**Crystals that contain nitrogen: volume per atom, density and band gap**

The following table gives calculated values of volume per atom, density and band gap for 17 crystals that contain nitrogen. All values were obtained with LDA in CP2K 2026.2.

```
crystal       structure  volume per atom (Å³)  density (g/cm³)  band gap (eV)
B2PN              P-3m1                 7.505              3.7           0.00
CuTe2C2N2          C2/m                19.531              4.5           0.00
AlB5Sb2N4            Cm                13.463              3.9           0.00
GaBAsN             P3m1                13.719              5.1           0.00
AlGaAsN            Pmm2                15.682              4.9           0.00
Ti3P2N2          P2_1/m                14.558              3.8           0.00
In3P2N            I-4m2                21.282              5.5           0.00
B4AsPN2             R3m                 8.951              4.1           0.00
VN          zinc blende                10.314              5.2           0.00
Sc2GaInN4          Cmmm                10.930              6.3           0.57
Sc2GaIn2N5         Imm2                11.234              6.8           1.15
AlGa3In2N6           Cm                12.310              6.2           1.20
Sc2GaInN4            Pm                13.403              5.1           1.69
YAlBN3             P3m1                10.813              4.3           1.75
GaB2N3             C2/m                10.271              3.6           2.09
Al5InN6            C2/m                 8.845              5.2           3.25
Si3Ge3N8             C2                10.131              4.8           3.42
```

Comparing the density with the volume per atom across the table reveals no consistent pattern. Density follows directly from the mean atomic mass and the volume per atom, as their quotient. Taking the mass in u and the volume in Å³, one multiplies by 1.6605 to obtain g/cm³.

The density is highest for Sc2GaIn2N5, at 6.8 g/cm³, and lowest for GaB2N3, at 3.6 g/cm³. Of the crystals in the table, 6 contain indium. Their mean density is 5.8 g/cm³, while that of the remaining crystals is 4.4 g/cm³.